# Calculated density of states near the Fermi level, volume per atom and formation energy for crystals of three elements

The density of states near the Fermi level, volume per atom and formation energy of 9 crystals of three elements follow. They were calculated with the unnamed plane-wave code, using r2SCAN. The mass column needs no calculation. The formula fixes it.

| crystal | structure | DOS within 0.2 eV of the Fermi level (states/eV per atom) | mean atomic mass (u) | volume per atom (Å³) | formation energy (eV/atom) |
|---|---|---|---|---|---|
| WMoSi | R3m | 0.959 | 103 | 14.95 | 0.254 |
| NbCo6Mo | P4/mmm | 0.858 | 68 | 11.83 | 0.077 |
| GaCuAg | P3m1 | 0.293 | 80 | 15.02 | 0.068 |
| CoNi3Cu4 | R3m | 0.700 | 61 | 11.01 | 0.052 |
| Ni5SiAs | P4/mmm | 0.554 | 57 | 11.57 | -0.344 |
| Ba2CuSe3 | P-6 | 0.997 | 96 | 39.44 | -1.231 |
| Hf3CN2 | P-3m1 | 0.250 | 96 | 11.91 | -1.686 |
| LaY4P5 | R-3m | 0.072 | 65 | 23.90 | -1.866 |
| La2BiO2 | I4/mmm | 0.154 | 104 | 23.68 | -2.929 |

Of all entries, WMoSi has the highest formation energy: 0.254 eV/atom. At the other end is La2BiO2, with -2.929 eV/atom. In most cases a higher density of states near the Fermi level goes with a higher formation energy. This is a tendency, not a law. Compare Ba2CuSe3 and GaCuAg. The density of states near the Fermi level of Ba2CuSe3 is higher: 0.997 states/eV per atom against 0.293 states/eV per atom. But its formation energy is lower: -1.231 eV/atom against 0.068 eV/atom.